Calculations with PBEsol in VASP gave the density of states near the Fermi level and mean nearest-neighbour distance of 12 crystals that contain indium, which are collected in the table below. No calculation was needed for the mean atomic mass, which was derived from the formula of each crystal.

| crystal | DOS within 0.2 eV of the Fermi level (states/eV per atom) | mean atomic mass (u) | mean nearest-neighbour distance (Å) |
|---|---|---|---|
| In3Ag3Sn2 (Pm) | 0.371 | 113.2 | 2.807 |
| In2Ni3Sn (P-6m2) | 0.514 | 87.4 | 2.604 |
| AgInTe2 (R-3m) | 0.541 | 119.5 | 2.939 |
| AlGa2InP2N2 (P2) | 0.084 | 46.4 | 2.100 |
| Zr4In2CN (P-3m1) | 0.349 | 77.6 | 2.478 |
| InCu5 (P-6m2) | 0.273 | 72.1 | 2.538 |
| InB2As2P (P3m1) | 0.129 | 52.9 | 2.119 |
| In4SiPb (R3m) | 0.416 | 115.8 | 2.921 |
| InAg (P6/mmm) | 0.357 | 111.3 | 2.864 |
| InB2AsP2 (P3m1) | 0.213 | 45.6 | 2.094 |
| ScZrInC (P-6m2) | 0.615 | 65.8 | 2.497 |
| In3Ni2Au2Sn3 (P3m1) | 0.330 | 121.2 | 2.630 |

No crystal in the table exceeded ScZrInC in density of states near the Fermi level (0.615 states/eV per atom), and none fell below AlGa2InP2N2 (0.084 states/eV per atom). The table showed a tendency for the density of states near the Fermi level to be higher in crystals where the mean nearest-neighbour distance was larger. One exception was InAg, whose mean nearest-neighbour distance of 2.864 Å was larger than the 2.497 Å of ScZrInC, while its density of states near the Fermi level, 0.357 states/eV per atom, was lower than that of ScZrInC, 0.615 states/eV per atom. Although their mean nearest-neighbour distance was almost identical, 2.478 Å for Zr4In2CN and 2.497 Å for ScZrInC, the two differed clearly in density of states near the Fermi level, with 0.349 states/eV per atom against 0.615 states/eV per atom. Averaged over the 3 crystals that contain phosphorus, the density of states near the Fermi level was 0.142 states/eV per atom, and over the remaining ones 0.418 states/eV per atom. Calculations of this type could not tell whether each of the crystals was possible to make, and a number of them existed only on paper.